### Crystals that contain copper: computed density of states near the Fermi level and Fermi velocity

For 9 crystals that contain copper, the density of states near the Fermi level and Fermi velocity were obtained from PBEsol calculations carried out in FLEUR, and the results are compiled below. Mean atomic masses were obtained from the formulae rather than from the calculations.

```
crystal	structure	DOS within 0.2 eV of the Fermi level (states/eV per atom)	mean atomic mass (u)	mean Fermi velocity (×10⁵ m/s)
Cu3Si	I4/mmm	0.24	54.68	8.87
AlCuAg	half-Heusler	0.39	66.13	11.39
TiTaCu2	Heusler	1.22	88.98	2.05
CuPt	Amm2	0.83	129.31	4.49
Ga2Cu	P4/mmm	0.33	67.66	10.80
Cu2Ru	Immm	1.03	76.05	3.66
AlCuRe2	Pmmm	0.87	115.74	4.57
Nb2CuRu	P4/mmm	0.79	87.61	3.31
InNiCuAg	Pmmm	0.43	86.23	6.29
```

Crystals with a higher Fermi velocity tend to show a lower density of states near the Fermi level. An exception is provided by AlCuAg and Cu3Si: AlCuAg has the higher Fermi velocity (11.39 ×10⁵ m/s against 8.87 ×10⁵ m/s), yet its density of states near the Fermi level is higher (0.39 states/eV per atom against 0.24 states/eV per atom). The upper end of the Fermi velocity range is occupied by AlCuAg (11.39 ×10⁵ m/s) and the lower end by TiTaCu2 (2.05 ×10⁵ m/s).